Each row gives the calculated maximum atomic spin moment and formation energy of one of 11 crystals that contain vanadium (PBE, Quantum ESPRESSO).

```
crystal           structure  max. spin moment of an atom (μB)  formation energy (eV/atom)
Na2V3MnO8                R3                             3.740                      −2.077
ZrVF6                 Fm-3m                             2.158                      −3.306
KVH3       cubic perovskite                             1.948                      −0.053
MgV2O4                 Imma                             1.566                      −2.350
NaLiVO2                  Cm                             1.473                      −1.690
Ti2TaVO8               Immm                             1.322                      −2.813
La2TiVO6             P4/mmm                             1.224                      −3.028
Zr2VMoN4               P4mm                             1.220                      −1.106
HfTiVMoO8                P2                             1.199                      −2.618
NbVO4                  Pmma                             1.085                      −2.425
V6AuSi                 Pm-3                             0.243                      −0.246
```

The maximum atomic spin moment ranges from 0.243 μB for V6AuSi to 3.740 μB for Na2V3MnO8. These data show no clear trend of formation energy with maximum atomic spin moment. With maximum atomic spin moment 1.224 μB for La2TiVO6 and 1.220 μB for Zr2VMoN4, the two are close, yet their formation energies differ clearly: −3.028 eV/atom against −1.106 eV/atom.

Not all of these crystals need be makeable: such calculations do not show this, and some exist only on paper.